### Table of formation energy, elastic constant C12, elastic constant C13 and Poisson's ratio for crystals that contain germanium

These are calculated values, not measured ones: formation energy, elastic constant C12, elastic constant C13 and Poisson's ratio for 6 crystals that contain germanium, computed with SevenNet-0+D3(BJ) using SevenNet.

| crystal | structure | formation energy (eV/atom) | C12 (GPa) | C13 (GPa) | Poisson's ratio |
|---|---|---|---|---|---|
| ScTaGe2O8 | I-4m2 | -2.425 | 98.62 | 138 | 0.329 |
| Zn2GeSnO6 | R3 | -1.639 | 153.74 | 97 | 0.388 |
| MgGeBr6 | R3 | -1.144 | 12.53 | 4 | 0.300 |
| Ru4SiGe3 | R3 | -0.511 | 117.88 | 117 | 0.377 |
| Cd2SiGeO6 | R3 | -1.813 | 143.04 | 98 | 0.360 |
| MgCdGeSnO6 | R3 | -1.881 | 144.53 | 95 | 0.333 |

There is a tendency for the elastic constant C12 to be higher where the Poisson's ratio is higher. Ru4SiGe3 has a higher Poisson's ratio than MgCdGeSnO6 (0.377 vs. 0.333), yet the elastic constant C12 of Ru4SiGe3 is lower: 117.88 GPa vs. 144.53 GPa.